For 10 point defects in crystals that contain tellurium, we collect here the distance to the site's neighbours, density of states near the Fermi level and change in volume per atom as calculated with PBEsol using the unnamed plane-wave code.

```
crystal,crystal structure,defect,mean distance to neighbours (Å),DOS within 0.4 eV of the Fermi level (states/eV per atom),change in volume (%)
Mn2CrTe3,C2/m,"In-doped, cell of 24 atoms",2.981,0.582,5.053
MnTe,NiAs type,"Cd-doped, cell of 36 atoms",2.971,0.428,2.818
Ga3Te4,I4_1/amd,"Sn-doped, cell of 28 atoms",3.013,0.328,1.927
CoTe2,Pnnm,"Ni-doped, cell of 24 atoms",2.581,0.716,0.571
PdTe,NiAs type,"Bi-doped, cell of 32 atoms",2.846,0.483,0.292
ZrSn3Te8,R-3m,6.25% As,2.726,0.583,-0.931
ScTe,NiAs type,"5.56% S, +1% biaxial strain in the (0001) plane",2.659,0.738,-1.115
ThGeTe,I4/mmm,"P-doped, cell of 30 atoms",3.393,0.291,-1.328
Zr5Te4,I4/m,10% Ta,3.072,0.542,-1.478
SnSb2Te2S2,R-3m,25% Ag,2.735,0.302,-2.441
```

Broadly, crystals with a higher density of states near the Fermi level tend to have a smaller distance to the site's neighbours. Still, there are departures from the trend, such as Zr5Te4 with 10% Ta and SnSb2Te2S2 with 25% Ag. Here Zr5Te4 with 10% Ta has the higher density of states near the Fermi level, at 0.542 states/eV per atom against 0.302 states/eV per atom, while its distance to the site's neighbours is larger, at 3.072 Å against 2.735 Å. Among these crystals, P-doped ThGeTe has the largest distance to the site's neighbours at 3.393 Å, while Ni-doped CoTe2 has the smallest at 2.581 Å.